## A table of formation energy and volume per atom for crystals that contain palladium

The table below collects the formation energy and volume per atom for 16 crystals that contain palladium, computed with PET-OMat-S in UPET 0.3.1. Keep in mind that the mean atomic mass is not an output of the calculations, because the formula fixes it.

```
crystal        structure  mean atomic mass (u)  formation energy (eV/atom)  volume per atom (Å³)
Ag2Au3Pd2Si3        P2/m                 110.4                      -0.116                17.245
TiZn2Pd           P4/mmm                  71.3                      -0.346                15.100
CoNiPdPt              Pm                 104.8                      -0.035                13.293
Fe3CoCuPd           Amm2                  66.1                       0.041                12.310
Fe2Co2Ni2PdPt       Pmmm                  81.1                      -0.090                12.346
Ti4Pd3PtGe4        P-43m                  83.0                      -0.682                17.700
NbPdGe            P4/nmm                  90.7                      -0.290                17.124
Gd2Pd2Pb          P4/mbm                 146.9                      -0.815                23.459
CoPd                Imma                  82.7                       0.084                13.340
MnFe4Pd3Pt2           Pm                  98.8                      -0.156                14.099
CoPd           NiAs type                  82.7                       0.094                13.358
InAuPdBi           F-43m                 156.8                       0.033                22.008
Pd2Ir2Si3Ge           Pm                  94.3                      -0.571                15.268
Pd2B              I4/mcm                  74.5                      -0.090                11.978
Pd3C                R-3c                  82.8                       0.144                13.416
Al2Pd3            I4/mmm                  74.6                      -0.826                14.681
```

Nothing in the table has a volume per atom above that of Gd2Pd2Pb, 23.459 Å³, or below that of Pd2B, 11.978 Å³. As a rough rule in this table, a larger volume per atom goes along with a higher mean atomic mass, with some exceptions. One exception is TiZn2Pd against CoNiPdPt: TiZn2Pd has the larger volume per atom (15.100 Å³ against 13.293 Å³), yet its mean atomic mass is lower, 71.3 u against 104.8 u. If we take just the 5 crystals that contain cobalt, their volume per atom averages 12.929 Å³, against 16.553 Å³ for the other crystals.